## The lattice parameter b, lattice parameter c, mean nearest-neighbour distance and density of selected crystals of space group Aem2 that contain sulfur, as calculated

The data set covers 8 crystals of space group Aem2 that contain sulfur. For each of them the lattice parameter b, lattice parameter c, mean nearest-neighbour distance and density were calculated in UPET 0.3.1 with PET-MAD-S 1.6, and the results are listed in the table.

| crystal | b (Å) | c (Å) | mean nearest-neighbour distance (Å) | density (g/cm³) |
|---|---|---|---|---|
| ZnGa2S4 | 7.51 | 10.4110 | 2.2721 | 3.8 |
| ZnCu2GeS4 | 7.52 | 10.5283 | 2.2633 | 4.4 |
| Ag2GePbS4 | 7.57 | 14.3182 | 2.3620 | 5.2 |
| CdCu2GeS4 | 7.62 | 10.8634 | 2.2954 | 4.6 |
| AlGaAg2S4 | 7.85 | 10.8461 | 2.3015 | 4.2 |
| Mg2AlAgS4 | 7.86 | 11.3996 | 2.3335 | 2.9 |
| GaCuTeS | 7.97 | 11.4547 | 2.3910 | 5.3 |
| CdAg2SnSe2S2 | 8.61 | 11.5954 | 2.4922 | 5.2 |

Of all entries, GaCuTeS has the highest density, at 5.3 g/cm³, while Mg2AlAgS4 has the lowest density, at 2.9 g/cm³. In general, the lattice parameter c follows the density: where the density is higher, the lattice parameter c is usually larger too. An example that runs the other way is ZnCu2GeS4, whose density of 4.4 g/cm³ is higher than the 2.9 g/cm³ of Mg2AlAgS4, while its lattice parameter c, 10.5283 Å, is smaller than the 11.3996 Å found for Mg2AlAgS4. Calculations of this kind do not show whether all of these crystals can actually be made, and some of them exist only on paper.